The table below lists the band gaps of 6 crystals that contain selenium, calculated with rSCAN in GPAW. The geometries come from an earlier relaxation with r2SCAN+D3(BJ). Note the mean atomic mass column: it comes straight from the formula rather than from the calculations.

| crystal | structure | band gap (eV) | mean atomic mass (u) |
|---|---|---|---|
| Al2SeS | P-3m1 | 1.56 | 41.2 |
| Ga2SeS | R3m | 1.65 | 62.6 |
| Sc3SbTe4Se2 | Pm | 0.80 | 92.5 |
| ReWSe2S2 | P-6m2 | 0.00 | 98.7 |
| YNbTe2Se2 | P-6m2 | 0.00 | 99.2 |
| Pt5TeSe8S | P3m1 | 0.00 | 117.8 |

On the whole, the band gap is smaller where the mean atomic mass is higher. Ga2SeS and Al2SeS go against this tendency. The mean atomic mass is higher for Ga2SeS (62.6 u) than for Al2SeS (41.2 u), whereas the band gap of Ga2SeS, 1.65 eV, is larger than that of Al2SeS, 1.56 eV. Averaged over the 3 crystals that contain tellurium, the band gap is 0.27 eV. The remaining crystals average 1.07 eV.